### Comparing minimum direct gap and mean nearest-neighbour distance in sheets that contain silicon

Here we look at 7 sheets that contain silicon. For each one, the table gives the minimum direct gap and mean nearest-neighbour distance, calculated with PBEsol using GPAW 26.7.0.

```
crystal     minimum direct gap (eV)  mean nearest-neighbour distance (Å)
SiPbAs2                       0.322                               2.4523
SiPbCS                        0.605                               2.0294
SiP                           1.789                               2.2684
SiS2                          2.136                               2.1553
ZnSiBr6                       2.397                               2.4330
Si4BrN4Cl3                    2.633                               2.0047
GeSiO3                        4.624                               1.8254
```

As a rule, crystals with a larger mean nearest-neighbour distance have a smaller minimum direct gap, though the rule does not hold in every case. One exception is given by ZnSiBr6 and SiPbCS, with values of mean nearest-neighbour distance of 2.4330 Å and 2.0294 Å and values of minimum direct gap of 2.397 eV and 0.605 eV. Here the crystal with the larger mean nearest-neighbour distance, ZnSiBr6, has the larger minimum direct gap. The crystal with the largest minimum direct gap is GeSiO3 (4.624 eV), and the one with the smallest minimum direct gap is SiPbAs2 (0.322 eV).